Shear modulus and Debye temperature of crystals of two elements

Here we report the shear modulus and Debye temperature for 6 crystals of two elements, all calculated with PW91 using Quantum ESPRESSO.

| crystal | shear modulus (GPa) | elastic Debye temperature (K) |
|---|---|---|
| HfN (rock salt) | 157 | 494.6 |
| ZrN (rock salt) | 151 | 659.4 |
| YS (rock salt) | 43 | 362.3 |
| YBi (rock salt) | 31 | 209.9 |
| LaIn3 (Cu3Au type) | 27 | 212.2 |
| YIn3 (Cu3Au type) | 24 | 208.8 |

As a rule, though not without exceptions, the shear modulus is higher where the Debye temperature is higher. ZrN breaks the pattern relative to HfN. Its Debye temperature is higher (659.4 K against 494.6 K), while its shear modulus is lower (151 GPa against 157 GPa). ZrN has the highest Debye temperature in the table, at 659.4 K, and YIn3 has the lowest, at 208.8 K. The mean Debye temperature is 260.3 K among the 3 crystals that contain yttrium and 455.4 K among the others.